Using PBE+D3(BJ) as implemented in SIESTA 5.4.2, the density, volume per atom and minimum direct gap were computed for 8 crystals that contain sulfur. The table summarizes these values. While the other quantities were calculated, the mean atomic mass is obtained simply from the formula.

```
crystal             density (g/cm³)  volume per atom (Å³)  minimum direct gap (eV)  mean atomic mass (u)
K2S (antifluorite)            1.878                  32.5                    2.812                  36.8
AlGaIn2S6 (P-6m2)             4.079                  21.1                    0.252                  51.9
InS (P-6m2)                   4.626                  26.4                    0.693                  73.4
BaS2 (Cmcm)                   3.609                  30.9                    1.756                  67.2
AlAgS2 (P3m1)                 4.545                  18.2                    1.855                  49.7
AgGaS2 (I-42d)                4.644                  21.6                    1.105                  60.4
ZnCdP2S6 (C2)                 3.472                  20.7                    2.487                  43.2
ZnS (wurtzite)                4.076                  19.8                    2.448                  48.7
```

The values of minimum direct gap span the interval between AlGaIn2S6, at 0.252 eV, and K2S, at 2.812 eV. A higher mean atomic mass usually goes together with a smaller minimum direct gap in this table. A case that does not fit is that of BaS2 and AlGaIn2S6. The mean atomic mass is 67.2 u for BaS2 and 51.9 u for AlGaIn2S6, and the minimum direct gap is 1.756 eV and 0.252 eV, so the crystal with the higher mean atomic mass here has the larger minimum direct gap.